# Crystals that contain carbon: densities

Calculated with PBE+D3(BJ) in VASP 6.6.1, the densities of 16 crystals that contain carbon are collected in the table below. Mean atomic masses in the table follow directly from the formulas and are not results of the calculations.

| crystal | structure | density (g/cm³) | mean atomic mass (u) |
|---|---|---|---|
| WC | Cmmm | 14.25 | 97.93 |
| HfC | rock salt | 12.87 | 95.25 |
| HCBr3 | P6_3 | 3.48 | 50.55 |
| Y2CF2 | P-3m1 | 5.17 | 45.56 |
| Ti3AlC | Pm-3m | 4.30 | 36.52 |
| Sc2C | P-3m1 | 3.24 | 33.97 |
| PCS4 | F-43m | 2.15 | 28.54 |
| PCS4 | P4/mmm | 3.04 | 28.54 |
| CS2 | Cmce | 1.66 | 25.38 |
| SiC | rock salt | 4.11 | 20.05 |
| NaCN | Imm2 | 1.72 | 16.34 |
| C4F | Pm-3m | 2.14 | 13.41 |
| C3O | P4/mmm | 2.63 | 13.01 |
| C4N | Im-3m | 2.70 | 12.41 |
| H2CNO | P2_1/c | 1.64 | 8.81 |
| H16CO7 | P1 | 0.86 | 5.84 |

At 14.25 g/cm³, the density of WC is the highest in the set. That of H16CO7, 0.86 g/cm³, is the lowest. Where the density is higher, the mean atomic mass is usually higher too. With a density of 2.70 g/cm³, C4N exceeds CS2 (1.66 g/cm³) in this respect, yet the mean atomic mass of C4N, 12.41 u, is lower than that of CS2, 25.38 u. In spite of the heavier atoms of CS2, each one takes up 25.40 Å³ against 7.64 Å³ in C4N, and this makes CS2 the less dense crystal.